We start with a table of 11 point defects in crystals that contain barium. Its columns show the gap between filled and empty levels and maximum atomic spin moment, each calculated with VASP at the r2SCAN level. Before these calculations, the crystal structures were relaxed with a different method, PBE.

| crystal | crystal structure | defect | gap between filled and empty levels (eV) | max. spin moment of an atom (μB) |
|---|---|---|---|---|
| BaFe2S4 | I4/m | Fe interstitial, cell of 29 atoms | 0.28 | 3.2 |
| Ba2TiSnO6 | Fm-3m | Ti-on-Ba antisite, cell of 30 atoms | 0.05 | 1.1 |
| BaSnO3 | cubic perovskite | V-doped, cell of 40 atoms | 0.00 | 1.0 |
| BaMgCl2F2 | Cm | Se-doped, cell of 24 atoms | 1.06 | 0.5 |
| BaClF | P4/nmm | Te-doped, cell of 24 atoms | 0.66 | 0.5 |
| BaI2 | P-62m | 16.7% Se | 0.90 | 0.4 |
| Ba2ScTaO6 | Amm2 | 8.33% P | 0.00 | 0.4 |
| BaHgGeSe4 | Ama2 | B-doped, cell of 28 atoms | 0.34 | 0.3 |
| BaTiO3 | P4mm | Ba vacancy, cell of 29 atoms | 0.00 | 0.2 |
| Ba2SnPbO6 | C2/m | Ba vacancy, cell of 29 atoms | 0.00 | 0.2 |
| BaZrO3 | R-3m | 14.3% Bi, −2% biaxial strain in the (111) plane | 0.52 | 0.2 |

Averaged over the 6 crystals that contain oxygen, the gap between filled and empty levels is 0.10 eV, compared with 0.65 eV for the remaining crystals. Sorting the table by maximum atomic spin moment does not put the gap between filled and empty levels into any recognisable order.